# Computed values for crystals that contain silicon: elastic constant C33, elastic constant C11 and longitudinal speed of sound

The table covers 8 crystals that contain silicon. Its columns give the elastic constant C33, elastic constant C11 and longitudinal speed of sound, as calculated with PET-OMAD-S in UPET.

```
crystal            C33 (GPa)  C11 (GPa)  longitudinal speed of sound (km/s)
SiS2 (I-42d)            46.0      49.49                                 4.3
MgSiAs2 (P3m1)         109.9      65.05                                 4.6
Si2Ge3Sn (I-4m2)        95.5     114.87                                 4.8
ZrPt2Si2 (I4/mmm)      310.4     245.41                                 4.8
HfCo2Si2 (I4/mmm)      323.5     291.54                                 6.0
WSiC2 (P3m1)           448.1     339.49                                 6.1
MoSiC2 (P6_3mc)        436.3     318.12                                 7.6
Si3N4 (P6_3/m)         496.5     394.87                                10.9
```

Crystals with a higher longitudinal speed of sound mostly have a higher elastic constant C11 as well. Compare MoSiC2 and WSiC2. The longitudinal speed of sound is 7.6 km/s for MoSiC2 and 6.1 km/s for WSiC2. The elastic constant C11 is 318.12 GPa for MoSiC2 and 339.49 GPa for WSiC2. So MoSiC2 has the higher longitudinal speed of sound but the lower elastic constant C11. Of the crystals in the table, Si3N4 has the highest longitudinal speed of sound, at 10.9 km/s. SiS2 has the lowest, at 4.3 km/s.